### A table of maximum gap near the Fermi level, maximum atomic spin moment and distance to the site's neighbours for point defects in crystals that contain silicon

Take 8 point defects in crystals that contain silicon. Their maximum gap near the Fermi level, maximum atomic spin moment and distance to the site's neighbours were worked out with PBE in GPAW, and that is what the table shows.

| crystal | crystal structure | defect | max. gap near the Fermi level (eV) | max. spin moment of an atom (μB) | mean distance to neighbours (Å) |
|---|---|---|---|---|---|
| Si3Ge3N8 | Pm | Se-doped, cell of 28 atoms | 1.41 | 0.185 | 2.43 |
| Li4SiGeS6 | Cm | Zn-doped, cell of 36 atoms | 1.49 | 0.159 | 2.38 |
| MnSiN2 | Pna2_1 | Bi-doped, cell of 32 atoms | 0.78 | 3.948 | 2.25 |
| Zr2SiGeO8 | I-4 | Ta-doped, cell of 48 atoms | 3.52 | 0.629 | 2.18 |
| TiSi5C6 | P3m1 | Sc-doped, cell of 48 atoms | 1.11 | 0.106 | 2.13 |
| Ni2SiO4 | spinel | Al-doped, cell of 28 atoms | 0.82 | 1.563 | 1.96 |
| SiGeN2O | Cm | C-doped, cell of 30 atoms | 2.00 | 0.258 | 1.88 |
| Si3N4 | I-43d | C-doped, cell of 28 atoms | 2.39 | 0.222 | 1.83 |

If you try to line up the maximum gaps near the Fermi level against the maximum atomic spin moments, no clear pattern comes out for these crystals. Of all the crystals here, the maximum atomic spin moment is largest for Bi-doped MnSiN2 (3.948 μB) and smallest for Sc-doped TiSi5C6 (0.106 μB).